The table below lists the defect formation energy, maximum shift of a host atom and outward shift of the neighbours of 10 point defects in crystals that contain titanium, all calculated with PET-OMat-S in UPET 0.3.1.

\begin{tabular}{lrrrrr}
\hline
crystal & crystal structure & defect & defect formation energy (eV) & max. shift of a host atom (Å) & mean outward shift of neighbours (Å) \\
\hline
BaSr2Ti2SnO9 & P3m1 & Ti vacancy (site 2 of 2), cell of 29 atoms & 14.23 & 0.6 & 0.17 \\
Hf2TiCN2 & P3m1 & Hf vacancy (next to 6 N), cell of 23 atoms & 3.24 & 0.1 & 0.10 \\
Zr2Ti3N5 & R-3m & Zr vacancy, cell of 39 atoms & 2.75 & 0.1 & 0.06 \\
Ti2AlC & P6\_3/mmc & C vacancy, cell of 31 atoms & 2.95 & 0.1 & 0.05 \\
ZrTiNbN3 & I4mm & Nb vacancy, cell of 29 atoms & 0.57 & 0.2 & 0.04 \\
TiIrSi & Pnma & Si-on-Ti antisite, cell of 24 atoms & 3.22 & 0.3 & 0.01 \\
TiTa2N3 & I4/mmm & Ti-on-Ta antisite, cell of 30 atoms & -1.82 & 0.0 & -0.01 \\
TiSi2 & Cmcm & Si vacancy (8-fold site), cell of 29 atoms & 1.31 & 0.1 & -0.03 \\
TiTa2NbCo8 & P3m1 & Ta vacancy (next to 12 Co, 3 Nb and 1 Ti), cell of 35 atoms & 2.38 & 0.3 & -0.04 \\
TiMnRh2 & Heusler & Rh vacancy, cell of 31 atoms & 1.82 & 0.1 & -0.07 \\
\hline
\end{tabular}

Broadly speaking, the defect formation energy and the outward shift of the neighbours rise together, though there are some exceptions. The Ta vacancy in TiTa2NbCo8 goes against this. Its defect formation energy is higher than that of the Nb vacancy in ZrTiNbN3 (2.38 eV against 0.57 eV), yet its outward shift of the neighbours is smaller (-0.04 Å against 0.04 Å). The defect formation energy is highest for the Ti vacancy in BaSr2Ti2SnO9, at 14.23 eV, and lowest for the Ti-on-Ta antisite in TiTa2N3, at -1.82 eV. The defects are neutral, and their energies are given for atoms exchanged with the pure elements.